Crystals that contain tellurium: effective hole mass and effective electron mass

The table gives calculated values of the effective hole mass and effective electron mass for 12 crystals that contain tellurium. The calculations were done in CP2K with PBE. Unlike the other columns, the mean atomic mass was not calculated in the runs but simply worked out from the formula.

```
crystal        structure  hole mass (mₑ)  electron mass (mₑ)  mean atomic mass (u)
CdTe         zinc blende            0.13                 0.1                120.00
ZnCdTe2            P-4m2            0.14                 0.1                108.25
ZnTe         zinc blende            0.17                 0.1                 96.49
Zn3Te2Se            P3m1            0.18                 0.1                 88.39
Mg2CdHgTe4            Cm            0.22                 0.1                109.00
MgZnCd2TeS3           Pm            0.32                 0.2                 67.29
SrZrAg2Te4          Cmm2            0.36                 0.5                113.12
ZnPbTe2              R3m            0.37                 0.4                131.94
CdPbTeSe            P3m1            0.38                 0.3                131.55
Mg6Te2SeS3          P3m1            0.46                 0.2                 48.02
Al2TeO6         P4_2/mnm            1.35                 0.4                 30.84
Li3NbTe4O12           P1            2.32                 2.2                 40.81
```

On the whole, the effective hole mass tends to be larger where the effective electron mass is larger. SrZrAg2Te4 departs from this tendency: its effective electron mass is larger than that of Mg6Te2SeS3 (0.5 mₑ against 0.2 mₑ), yet its effective hole mass is smaller (0.36 mₑ against 0.46 mₑ). Looking at the effective hole mass, the two ends of the range are Li3NbTe4O12 with 2.32 mₑ and CdTe with 0.13 mₑ.